Using FLEUR MaX-R8.1 at the PBE level, I obtained the effective electron mass, effective hole mass and minimum direct gap for 7 crystals that contain oxygen, as tabulated below. All structures were relaxed with LDA prior to the calculations reported here. I list the mean atomic mass for reference. It follows from the chemical formula rather than from the calculations.

| crystal | structure | electron mass (mₑ) | mean atomic mass (u) | hole mass (mₑ) | minimum direct gap (eV) |
|---|---|---|---|---|---|
| LuYO3 | P3m1 | 0.80 | 62.37 | 0.90 | 4.61 |
| CaMg4O5 | Immm | 0.36 | 21.73 | 0.84 | 4.53 |
| LuGaO3 | R3c | 0.38 | 58.54 | 4.29 | 3.94 |
| Mg4ZnO5 | Immm | 0.35 | 24.26 | 2.12 | 3.88 |
| SrCaO2 | R-3m | 0.53 | 39.92 | 0.83 | 3.56 |
| MgZnGe2O6 | R3 | 0.30 | 33.09 | 2.13 | 3.40 |
| Mg4HgO5 | Immm | 0.33 | 37.78 | 2.12 | 1.77 |

In general, the minimum direct gap is larger where the effective electron mass is larger, although the trend is not strict. Compare SrCaO2 and CaMg4O5. The effective electron mass of SrCaO2 is larger (0.53 mₑ against 0.36 mₑ), but its minimum direct gap is smaller (3.56 eV against 4.53 eV), contrary to the tendency.